# Exercise: mean nearest-neighbour distances for a set of crystals that contain indium

The mean nearest-neighbour distances of 15 crystals that contain indium appear in the table that follows. They come from calculations with PBEsol, carried out in VASP. The mean atomic mass is simply worked out from the formula, and so stands apart from the calculated values.

```
crystal             mean atomic mass (u)  mean nearest-neighbour distance (Å)
Sc2GaInS6 (R3)                      46.7                                2.482
In3WMo2O12 (C2/m)                   50.7                                1.967
In2Fe4Co (R-3m)                     73.1                                2.452
InAuSb (P4/nmm)                    144.5                                2.870
InW (CsCl type)                    149.3                                2.838
Al6GaInN8 (Pm)                      28.7                                1.906
AlGaIn2N4 (P-42m)                   47.8                                1.980
ScInPd2 (Heusler)                   93.2                                2.809
ZnInCdNi (P4mm)                     87.8                                2.734
Al2In4Sb5N (P3m1)                   94.7                                2.601
KIn6Au4 (P-6m2)                    137.8                                2.885
Al2In2As3N (R3m)                    65.3                                2.322
AlGa2InAs4 (P-42m)                  72.6                                2.485
CeIn3Cd2Rh (P-4m2)                 116.0                                2.859
Ga3InAs4 (Pm)                       78.0                                2.470
```

Crystals with a higher mean atomic mass tend, on the whole, to have a larger mean nearest-neighbour distance as well. Compare Al2In2As3N with Sc2GaInS6. The mean atomic mass of Al2In2As3N is higher (65.3 u against 46.7 u), while its mean nearest-neighbour distance is smaller (2.322 Å against 2.482 Å).